This table reports calculated substitution energy and maximum atomic spin moment for 14 point defects in crystals that contain copper. The calculations were made with PBEsol in Quantum ESPRESSO.

\begin{tabular}{lrrrr}
\hline
crystal & crystal structure & defect & substitution energy (eV) & max. spin moment of an atom (μB) \\
\hline
YCuO2 & R-3m & Zn-doped, cell of 28 atoms & 0.85 & 0.09 \\
AlCuO2 & R-3m & Cd-doped, cell of 28 atoms & 6.40 & 0.11 \\
InCuF4 & C2/m & Ge-doped, cell of 30 atoms & 0.76 & 0.20 \\
AlCuSi2O6 & C2/c & Hg-doped, cell of 40 atoms & 7.26 & 0.31 \\
VCu3Se4 & P-43m & Pb-doped, cell of 32 atoms & 1.84 & 0.35 \\
LaCuSeO & P4/nmm & Ti-doped, cell of 32 atoms & 2.63 & 0.49 \\
AlCoCu & half-Heusler & Ag-doped, cell of 24 atoms & 0.84 & 0.86 \\
Co2Cu & P-3m1 & Zn-doped, cell of 27 atoms & 0.03 & 1.64 \\
Cr2CuSe4 & spinel & Fe-doped, cell of 28 atoms & 0.80 & 2.69 \\
NiCu6Pt & P4/mmm & Fe-doped, cell of 32 atoms & 1.28 & 2.87 \\
Cu2O & Pn-3m & Mn-doped, cell of 24 atoms & 0.11 & 3.20 \\
Ti2FeCuO6 & R3 & Ta-doped, cell of 40 atoms & 0.44 & 3.56 \\
VMnCuO4 & Cmcm & Hf-doped, cell of 28 atoms & -1.56 & 3.62 \\
MnCuSb & I-4m2 & Ge-doped, cell of 24 atoms & 0.05 & 3.74 \\
\hline
\end{tabular}

The table shows a general trend of smaller maximum atomic spin moments in crystals with higher substitution energies. Compared with Ge-doped InCuF4, Fe-doped NiCu6Pt has a higher substitution energy, 1.28 eV against 0.76 eV. Its maximum atomic spin moment, however, is larger: 2.87 μB for Fe-doped NiCu6Pt and 0.20 μB for Ge-doped InCuF4. Of the crystals in the table, 3 contain aluminium. Their mean substitution energy is 4.83 eV, compared with 0.66 eV for the remaining ones. The defects are neutral, and their energies refer to atoms exchanged with the pure elements.